Worked example: surface energy and mean nearest-neighbour distance of films that contain arsenic

Let us work through a set of 7 films that contain arsenic. Their surface energy and mean nearest-neighbour distance were calculated with UPET at the PET-OMat-S level and are listed below.

<table>
<tr><th>crystal</th><th>crystal structure</th><th>film</th><th>surface energy (J/m²)</th><th>mean nearest-neighbour distance (Å)</th></tr>
<tr><td>In5Sb2AsP2(010)</td><td>Cm</td><td>4.4 Å</td><td>0.3</td><td>2.61</td></tr>
<tr><td>In3SbAs2(11-20)</td><td>P3m1</td><td>8.8 Å</td><td>0.4</td><td>2.70</td></tr>
<tr><td>GaInAs2(11-20)</td><td>P3m1</td><td>8.3 Å</td><td>0.4</td><td>2.52</td></tr>
<tr><td>In4SbAsP2(010)</td><td>Cm</td><td>8.6 Å</td><td>0.4</td><td>2.61</td></tr>
<tr><td>In2AsP(100)</td><td>Pmn2_1</td><td>8.6 Å</td><td>0.5</td><td>2.59</td></tr>
<tr><td>Ga3As2N(100)</td><td>I-4m2</td><td>5.7 Å</td><td>0.6</td><td>2.21</td></tr>
<tr><td>HfNi4As2(001)</td><td>P4_2/mnm</td><td>7.5 Å</td><td>1.5</td><td>2.39</td></tr>
</table>

As a rule, a larger mean nearest-neighbour distance tends to come with a lower surface energy in this table, though not in every case. An exception appears with In3SbAs2(11-20) and In5Sb2AsP2(010). Although In3SbAs2(11-20) has the larger mean nearest-neighbour distance (2.70 Å against 2.61 Å), its surface energy of 0.4 J/m² is higher than the 0.3 J/m² of In5Sb2AsP2(010).